**Crystals of space group P4/m: lattice parameter c, shear modulus and minimum optical phonon frequency**

All 10 crystals of space group P4/m in the table were run with PBEsol in the unnamed code, and the columns give lattice parameter c, shear modulus and minimum optical phonon frequency.

| crystal | c (Å) | shear modulus (GPa) | min. optical phonon at Γ (cm⁻¹) |
|---|---|---|---|
| Ta2Ga3 | 3.982 | 55.4 | 90 |
| VCrNi8 | 3.444 | 109.4 | 165 |
| Li2NbVO6 | 3.822 | 106.8 | -530 |
| Li2HfWO6 | 3.938 | 91.5 | -238 |
| Li2WSnO6 | 3.889 | 86.5 | -201 |
| Ta2In3 | 4.515 | 46.0 | 77 |
| Li2NbSbO6 | 3.909 | 98.8 | -171 |
| Li2ZrWO6 | 3.945 | 85.2 | -257 |
| Ti4NbRu5 | 3.062 | 111.7 | 136 |
| ReMoS6 | 4.561 | 56.5 | 55 |

For these crystals, knowing the lattice parameter c tells you little about the minimum optical phonon frequency.

A negative entry in the phonon table is how an imaginary frequency is usually listed, and an imaginary mode means the structure is not stable in this form.